Crystals that contain magnesium: net spin moments per atom

For 13 crystals that contain magnesium, the table gives the net spin moments per atom as calculated with WC in FLEUR. PBE supplies the relaxed structures on which these calculations rest. The column of mean atomic mass needs no calculation. We read it off the formula.

```
crystal    structure  net moment per atom (μB)  mean atomic mass (u)
MgNi2O4       spinel                     0.286                    29
MgNiO2          R-3m                     0.500                    29
MgMnSeS         Pmm2                     1.250                    48
MgMnO2          R-3m                     1.250                    28
Mg7Ti          Fm-3m                     0.194                    27
MgFeO2          R-3m                     1.000                    28
MgCu4O5         R-3m                     0.000                    36
Mg7V           Fm-3m                     0.345                    28
Sr2MgReO6      Fm-3m                     0.090                    48
Mg7Mn          Fm-3m                     0.450                    28
Mg2Co      CdI2 type                     0.404                    36
EuMg2Sb2       P-3m1                     1.400                    89
MgCo4Ge        P-6m2                     0.667                    55
```

Of all entries, EuMg2Sb2 shows the largest net spin moment per atom (1.400 μB), while MgCu4O5 shows the smallest net spin moment per atom (0.000 μB). We see no clear link between the net spin moment per atom and the mean atomic mass here. Splitting the table, we find a mean net spin moment per atom of 0.983 μB among the 3 crystals that contain manganese and 0.489 μB among the remaining ones.